**Results table: elastic constant C33 and minimum optical phonon frequency of crystals of two elements**

Calculated with MACE-MPA-0 in MACE 0.3.16, the elastic constant C33 and minimum optical phonon frequency of 9 crystals of two elements are collected in the table below.

```
crystal  structure  C33 (GPa)  min. optical phonon at Γ (cm⁻¹)
Ge4Pb        I-4m2      67.33                               35
SiGe11        P3m1     148.01                               43
Cu2Si        P-62m     177.54                               79
NbRe2    CdI2 type     237.13                               31
Ti3W4         I4mm     271.76                               12
NiRu2       I4/mmm     360.04                              149
TaMo2    CdI2 type     377.09                              151
Si3N4       P6_3/m     501.87                              177
SiO2        rutile     682.52                              233
```

At the top of the elastic constant C33 range sits SiO2 with 682.52 GPa. At the bottom is Ge4Pb with 67.33 GPa. Minimum optical phonon frequency and elastic constant C33 tend to rise together here, with some exceptions. One exception: SiGe11 has the higher minimum optical phonon frequency (43 cm⁻¹ against 12 cm⁻¹ for Ti3W4), yet its elastic constant C33 (148.01 GPa) is lower than that of Ti3W4 (271.76 GPa).